# Calculated maximum atomic spin moment and gap between filled and empty levels of point defects in crystals that contain boron

Listed below are the maximum atomic spin moment and gap between filled and empty levels of 7 point defects in crystals that contain boron, as calculated with PBE0@PBE in GPAW. All structures were first relaxed with PBE, and these relaxed structures were used here.

| crystal | crystal structure | defect | max. spin moment of an atom (μB) | gap between filled and empty levels (eV) |
|---|---|---|---|---|
| B3SbAs2 | Cm | S-doped, cell of 36 atoms | 0.12 | 1.391 |
| B3PN2 | Cm | P vacancy (site 2 of 2), cell of 35 atoms | 0.07 | 1.504 |
| AlBN2 | P-4m2 | N vacancy, cell of 31 atoms | 0.06 | 1.568 |
| ZrCdB2O6 | R-3 | Ge-doped, cell of 40 atoms | 0.21 | 2.332 |
| LuBO3 | R-3c | Ge-doped, cell of 30 atoms | 0.22 | 2.376 |
| AlB2N3 | Imm2 | C-doped, cell of 30 atoms | 0.20 | 2.514 |
| Mg2B2O5 | P-1 | 5% N | 0.29 | 3.925 |

Of all entries, Mg2B2O5 with 5% N has the largest maximum atomic spin moment (0.29 μB) and the N vacancy in AlBN2 the smallest (0.06 μB). As a tendency, gap between filled and empty levels and maximum atomic spin moment rise together. Entries with a larger gap between filled and empty levels generally show a larger maximum atomic spin moment. Not every pair follows this. The N vacancy in AlBN2 has a larger gap between filled and empty levels than S-doped B3SbAs2, 1.568 eV against 1.391 eV, yet its maximum atomic spin moment is smaller: 0.06 μB against 0.12 μB. The 3 crystals that contain oxygen have a mean maximum atomic spin moment of 0.24 μB. For the others, the mean is 0.11 μB.